Crystals that contain gallium: mean nearest-neighbour distance and formation energy

For 7 crystals that contain gallium I calculated the mean nearest-neighbour distance and formation energy with PBEsol, using VASP, and collected the results in the table below.

```
crystal             mean nearest-neighbour distance (Å)  formation energy (eV/atom)
GaFeO3 (R-3)                                      1.933                      −1.560
Ti3GaN4 (P3m1)                                    1.954                      −1.212
YAlGa2N4 (I-4m2)                                  2.026                      −0.721
GaFe3B (Pm-3m)                                    2.047                      −0.077
Ga3In3Sb2N4 (P3m1)                                2.240                      −0.029
AlGa2InSe6 (R3)                                   2.545                      −0.514
GaNiPd2 (Pmm2)                                    2.603                      −0.319
```

If you sort by mean nearest-neighbour distance, GaNiPd2 comes out on top with 2.603 Å and GaFeO3 at the bottom with 1.933 Å. There is a general tendency for the formation energy to be higher when the mean nearest-neighbour distance is larger, but it is a tendency, not a strict rule. AlGa2InSe6 and GaFe3B go against the trend. The mean nearest-neighbour distance is larger for AlGa2InSe6 (2.545 Å versus 2.047 Å), but the formation energy of AlGa2InSe6 (−0.514 eV/atom) is lower than that of GaFe3B (−0.077 eV/atom). Another exception: GaNiPd2 has a larger mean nearest-neighbour distance than Ga3In3Sb2N4 (2.603 Å against 2.240 Å), but its formation energy is lower, −0.319 eV/atom compared with −0.029 eV/atom. Compare YAlGa2N4 and GaFe3B. Their mean nearest-neighbour distance is almost equal, 2.026 Å and 2.047 Å, while the formation energy is −0.721 eV/atom for YAlGa2N4 and −0.077 eV/atom for GaFe3B.